### Crystals that contain oxygen: computed band gap on the k-point mesh and net spin moment per atom

The band gap on the k-point mesh and net spin moment per atom of 9 crystals that contain oxygen, calculated at the r2SCAN level with VASP, are listed in the table. All calculations were carried out on structures previously relaxed with PBE+U. A gap below 0.1 eV counts as zero.

```
crystal      structure  gap on the k-point mesh (eV)  net moment per atom (μB)
MnCr2SbO6           R3                          0.00                     1.001
CaV2CoO7          P2_1                          0.51                     0.454
Mg3MnSi2O8      P2_1/c                          2.85                     0.357
K2Nb4Co2O13       C2/m                          1.22                     0.286
V4BiO10           C2/m                          0.00                     0.200
Na2V3O8           P4bm                          1.19                     0.077
Ta2Co3O8           P-1                          1.49                     0.000
Sr2MnSeO6         C2/m                          0.16                     0.000
Lu2Cr2O7      I4_1/amd                          0.00                     0.000
```

Within this table, the net spin moment per atom shows no systematic dependence on the band gap on the k-point mesh.